**Calculated Poisson's ratio and elastic constant C13 of crystals that contain sulfur**

The table below lists the Poisson's ratio and elastic constant C13 of 15 crystals that contain sulfur, calculated with PET-OMat-S+D3(BJ) in UPET.

```
crystal             Poisson's ratio  C13 (GPa)
LuVS4 (I4_1/amd)             0.3470      44.55
Cd2SeS (P3m1)                0.3750      39.13
Zn3CdTe2SeS (P3m1)           0.3515      34.79
InBiS3 (R3m)                 0.3190      21.44
Sn3SeS5 (P3m1)               0.2833      18.69
In2S3 (P-3m1)                0.2722      18.27
Sb2Te2S (R3m)                0.1821      14.71
In4TeSe2S (P3m1)             0.2778      14.40
ZrVSnS6 (P3m1)               0.2419      13.31
SnSeS (P-3m1)                0.2512      12.67
VSnS4 (P3m1)                 0.2717      11.79
Hf5Se2S8 (P-3m1)             0.2203      11.57
ZrHf2Se2S4 (P3m1)            0.2214      11.04
Al2SeS (P6_3mc)              0.2563       9.06
Al8Te4Se3S (P3m1)            0.2485       8.86
```

Crystals with a higher Poisson's ratio generally have a higher elastic constant C13 as well, although the trend is not without exceptions. The tendency does not hold for Al2SeS and Sb2Te2S. The Poisson's ratio is 0.2563 for Al2SeS and 0.1821 for Sb2Te2S, while the elastic constant C13 is 9.06 GPa and 14.71 GPa respectively, so the elastic constant C13 of Al2SeS is lower. Al8Te4Se3S and Hf5Se2S8 provide a further counter-example. The Poisson's ratio is higher for Al8Te4Se3S than for Hf5Se2S8, at 0.2485 and 0.2203 respectively, whereas the elastic constant C13 of Al8Te4Se3S (8.86 GPa) is lower than that of Hf5Se2S8 (11.57 GPa). At 0.3750, the Poisson's ratio of Cd2SeS is the highest in the set. At the other end, Sb2Te2S has a Poisson's ratio of 0.1821.